# A table of crystals of space group Fm-3m with their volume per atom and density

Let us work through a set of 11 crystals of space group Fm-3m. Their volume per atom and density were calculated with UPET at the PET-OMat-S level and are listed below. Note the difference in kind here: the mean atomic mass comes from the formula alone, not from the calculations.

```
crystal    volume per atom (Å³)  mean atomic mass (u)  density (g/cm³)
Bi3Sb                     30.78                   187           10.098
GaSn3                     25.97                   106            6.808
LaCl3                     22.63                    61            4.498
SrSnBi2O6                 16.70                    72            7.162
CdPt7                     15.96                   185           19.222
Ba2TaInO6                 14.80                    67            7.479
NaNdZr2O6                 14.11                    45            5.246
AlRu3                     14.08                    83            9.735
NaLaSn2O6                 13.52                    50            6.085
Sr2CrReO6                 12.40                    51            6.823
Ca2TiSiO6                 10.49                    25            3.991
```

If we sort by volume per atom, Bi3Sb comes out on top with 30.78 Å³ and Ca2TiSiO6 ends up last with 10.49 Å³. Comparing the columns, crystals with a higher mean atomic mass mostly have a larger volume per atom as well. A departure from this is found for AlRu3 and LaCl3. Although the mean atomic mass of AlRu3 is higher (83 u versus 61 u), its volume per atom is smaller (14.08 Å³ versus 22.63 Å³).